The table below lists the formation energy, volume per atom and maximum atomic spin moment of 10 crystals that contain antimony, all calculated with PBE in VASP.

```
crystal               formation energy (eV/atom)  volume per atom (Å³)  max. spin moment of an atom (μB)
FeNi2SbO6 (R3)                             −1.05                  10.4                               1.5
Co12Ni8B6Sb3 (Fm-3m)                       −0.16                  10.4                               1.1
InFe2Co4Sb (R-3m)                           0.04                  13.5                               2.9
Co2Pd3Sb2 (Ibam)                           −0.18                  15.8                               0.0
VMnCu3Sb4 (P6_3/mmc)                       −0.05                  18.3                               1.9
BaNi5Sb3 (Cmcm)                            −0.37                  18.6                               0.0
Y2Cr12Sb7 (P3)                              0.08                  19.1                               3.3
MnCoSb4 (P2/m)                             −0.08                  21.3                               2.4
BaNi4Sb6 (C2/c)                            −0.29                  22.5                               0.0
Ba3Mn4Bi6Sb2 (Pbam)                        −0.15                  32.0                               3.5
```

Crystals with a higher formation energy mostly show a larger maximum atomic spin moment too, although not every pair need follow this. The trend does not hold for Co2Pd3Sb2 and FeNi2SbO6. Although the formation energy of Co2Pd3Sb2 is higher (−0.18 eV/atom versus −1.05 eV/atom), its maximum atomic spin moment (0.0 μB) is smaller than that of FeNi2SbO6 (1.5 μB). Another case runs against the tendency as well. Although the formation energy of InFe2Co4Sb (0.04 eV/atom) is higher than that of Ba3Mn4Bi6Sb2 (−0.15 eV/atom), the maximum atomic spin moment of InFe2Co4Sb is smaller than that of Ba3Mn4Bi6Sb2, with 2.9 μB against 3.5 μB. The 4 crystals that contain nickel have a mean maximum atomic spin moment of 0.7 μB, compared with 2.3 μB for the rest.